Work function and mean nearest-neighbour distance of films with (001) faces that contain molybdenum

Here we report the work function and mean nearest-neighbour distance for 8 films with (001) faces that contain molybdenum, all calculated with PBEsol using GPAW.

```
crystal	crystal structure	film	work function (eV)	mean nearest-neighbour distance (Å)
Nb2Mo3(001)	–	8 Å, Nb at the surface	3.9	2.690
WMo2(001)	I4/mmm	9.4 Å	4.0	2.639
Nb2W4Mo3(001)	–	14 Å, Nb at the surface	4.0	2.707
Mo(001)	–	11 Å, Mo at the surface	4.0	2.653
W2Mo(001)	I4/mmm	14.2 Å	4.2	2.673
ZrMoC2(001)	–	9 Å, Mo at the surface	4.2	2.110
MoSiGe(001)	–	8 Å, Ge at the surface	4.5	2.597
TiMoSi(001)	–	7 Å, Mo at the surface	4.8	2.552
```

The table's largest work function belongs to TiMoSi(001) (4.8 eV), its smallest to Nb2Mo3(001) (3.9 eV). The data show a tendency for the work function to fall as the mean nearest-neighbour distance rises, so crystals with a larger mean nearest-neighbour distance mostly show a smaller work function. Compare W2Mo(001) with WMo2(001): W2Mo(001) has a larger mean nearest-neighbour distance (2.673 Å against 2.639 Å), and still its work function is larger (4.2 eV against 4.0 eV).